A table of crystals of space group P-6m2 that contain ruthenium with their mean nearest-neighbour distances

We consider 9 crystals of space group P-6m2 that contain ruthenium. Their mean nearest-neighbour distances, given in the table, are results of PBEsol calculations carried out in VASP. The mean atomic mass in the table is not a result of the calculations. It follows directly from the chemical formula.

| crystal | mean nearest-neighbour distance (Å) | mean atomic mass (u) |
|---|---|---|
| AlRu5 | 2.61 | 89 |
| CoRu | 2.50 | 80 |
| Ru4SiGe | 2.48 | 84 |
| PtRu3 | 2.64 | 125 |
| Ru6WMo | 2.67 | 111 |
| Al5CuRu4 | 2.54 | 60 |
| PtRu | 2.65 | 148 |
| Rh3Ru7 | 2.63 | 102 |
| HfRu5N6 | 1.96 | 64 |

Among these crystals, Ru6WMo has the largest mean nearest-neighbour distance and HfRu5N6 the smallest. A higher mean atomic mass is generally accompanied by a larger mean nearest-neighbour distance in this table. Consider, as a counterexample, Ru4SiGe and Al5CuRu4. The mean atomic mass is 84 u for Ru4SiGe and 60 u for Al5CuRu4, whereas the mean nearest-neighbour distance is 2.48 Å and 2.54 Å, so the mean nearest-neighbour distance of Ru4SiGe is smaller despite its higher mean atomic mass.